# Comparison of volume per atom, band gap and density across crystals that contain oxygen

This table collects the volume per atom, band gap and density of 11 crystals that contain oxygen. The values come from HSEsol calculations carried out in the unnamed code.

```
crystal,structure,volume per atom (Å³),band gap (eV),density (g/cm³)
LaLuO3,Pnma,14.3,6.3,8.402
WO3,P4/nmm,13.6,1.7,7.087
YInO3,R3c,13.2,4.3,6.330
Ba2ScRuO6,Fm-3m,13.0,1.7,6.600
YIn3O6,R3,12.8,3.6,6.858
In2O3,R-3c,12.4,2.8,7.450
Sr2ScRuO6,Fm-3m,12.3,1.7,5.624
HfTiO4,P2_12_12_1,11.6,4.2,6.940
TiSnO4,P2_12_12_1,11.4,4.4,5.599
ZrSiO4,I4_1/amd,10.7,6.5,4.744
VO2,rutile,9.5,0.0,4.829
```

LaLuO3 shows the largest volume per atom of the set, 14.3 Å³, and VO2 the smallest, 9.5 Å³. Where the volume per atom is larger, the density is mostly higher too. An exception is YInO3. With a larger volume per atom than In2O3 (13.2 Å³ and 12.4 Å³), it has the lower density (6.330 g/cm³ and 7.450 g/cm³). The same holds for Ba2ScRuO6 relative to HfTiO4. At 13.0 Å³, its volume per atom is larger than the 11.6 Å³ of HfTiO4, yet its density, 6.600 g/cm³, is lower than the 6.940 g/cm³ of HfTiO4. In g/cm³, the density is 1.6605 times the mean atomic mass in u divided by the volume per atom in Å³. In2O3 and Sr2ScRuO6 have nearly the same volume per atom, 12.4 Å³ and 12.3 Å³, but clearly different densities, 7.450 g/cm³ and 5.624 g/cm³.